Using VASP, I obtained the mean nearest-neighbour distance, density of states near the Fermi level and band gap of 9 sheets that contain chlorine at the LDA level. These calculated values are listed in the table.

```
crystal            form  mean nearest-neighbour distance (Å)  DOS within 0.2 eV of the Fermi level (states/eV per atom)  band gap (eV)
NiClO      single layer                                1.993                                                        0.7            0.0
TiClO      single layer                                2.109                                                        0.5            0.0
CuCl2      single layer                                2.226                                                        0.9            0.0
GaCuAsCl   single layer                                2.379                                                        0.5            0.0
FeCl2      single layer                                2.394                                                        0.7            0.0
ZrVP2Cl2   single layer                                2.401                                                        0.7            0.0
ScCuAsCl       2 layers                                2.420                                                        0.9            0.0
ZrVAs2Cl2  single layer                                2.455                                                        0.7            0.0
ZrVSb2Cl2  single layer                                2.568                                                        0.6            0.0
```

In this set, the mean nearest-neighbour distance is largest for ZrVSb2Cl2 and smallest for NiClO, at 2.568 Å and 1.993 Å respectively. In this table I find no clear relation between the density of states near the Fermi level and the mean nearest-neighbour distance.